# Crystals of space group Im-3m and their calculated maximum zone-centre phonon frequency without LO shift, Poisson's ratio and elastic constant C12

The table below contains 8 crystals of space group Im-3m, together with their maximum zone-centre phonon frequency without LO shift, Poisson's ratio and elastic constant C12 as calculated in MACE with MACE-MPA-0.

| crystal | max. phonon at Γ, no LO shift (cm⁻¹) | Poisson's ratio | C12 (GPa) |
|---|---|---|---|
| Ti3AlNi4 | 289.3 | 0.42 | 139.1 |
| V7Cu | 248.8 | 0.36 | 134.3 |
| V7Ru | 268.0 | 0.36 | 148.6 |
| V7Rh | 279.2 | 0.37 | 151.3 |
| Cs4GePb3Br12 | 181.7 | 0.31 | 9.0 |
| Mn3FeRu12 | 189.1 | 0.25 | 182.7 |
| CoW7 | 184.3 | 0.33 | 236.5 |
| Cs4CaPb3Br12 | 180.6 | 0.31 | 8.4 |

In most cases, the crystals with a higher Poisson's ratio are also those with a higher maximum zone-centre phonon frequency without LO shift. An exception is found in Cs4GePb3Br12 and Mn3FeRu12: although the Poisson's ratio of Cs4GePb3Br12 is higher (0.31 against 0.25), its maximum zone-centre phonon frequency without LO shift is lower than that of Mn3FeRu12 (181.7 cm⁻¹ against 189.1 cm⁻¹). The highest Poisson's ratio in the table belongs to Ti3AlNi4, at 0.42, and the lowest to Mn3FeRu12, at 0.25.